## Calculated electron affinity, band gap and ionisation energy of films with (001) faces

We calculated the electron affinity, band gap and ionisation energy of 13 films with (001) faces with r2SCAN, using VASP 6.6.1. The values are collected below. The geometries used here were relaxed with PBE in a separate step.

| crystal | crystal structure | film | electron affinity (eV) | band gap (eV) | ionisation energy (eV) |
|---|---|---|---|---|---|
| SnO2(001) | Pbcn | 7.9 Å | 6.6 | 0.971 | 7.6 |
| GeO2(001) | rutile | 5.8 Å | 5.8 | 2.734 | 8.5 |
| SiO2(001) | – | 9 Å, O at the surface | 4.4 | 4.082 | 8.5 |
| AgCl(001) | rock salt | 16.8 Å | 4.2 | 1.530 | 5.8 |
| SiGeO4(001) | P2/c | 4.7 Å | 4.1 | 4.273 | 8.3 |
| Si(001) | C2/m | 11.1 Å, H-capped | 3.8 | 1.322 | 5.2 |
| SnSe(001) | rock salt | 9.1 Å | 3.8 | 0.474 | 4.3 |
| PbSe(001) | rock salt | 15.5 Å | 3.7 | 1.031 | 4.7 |
| ScN(001) | – | 14 Å, Sc at the surface | 3.4 | 0.347 | 3.7 |
| Ba2PbO4(001) | I4/mmm | 20.1 Å | 2.7 | 1.460 | 4.2 |
| MgS(001) | rock salt | 15.7 Å | 2.3 | 3.423 | 5.8 |
| Sc2AlN3(001) | I4/mmm | 6.5 Å | 1.9 | 1.197 | 3.1 |
| MgO(001) | rock salt | 4.2 Å | 1.6 | 3.928 | 5.5 |

The band gap is largest for SiGeO4(001) and smallest for ScN(001), with values of 4.273 eV and 0.347 eV. There is a general tendency for the band gap to be larger in crystals where the ionisation energy is higher. Compare SnO2(001) and Ba2PbO4(001): the ionisation energy of SnO2(001) is higher (7.6 eV against 4.2 eV), while its band gap of 0.971 eV is smaller than the 1.460 eV of Ba2PbO4(001). SnSe(001) and Sc2AlN3(001) form a further exception. SnSe(001)'s ionisation energy is higher, at 4.3 eV against 3.1 eV, and still its band gap is smaller: 0.474 eV against 1.197 eV for Sc2AlN3(001). Crystals that contain oxygen (6 of them) average 2.908 eV in band gap, compared with 1.332 eV for the remaining entries.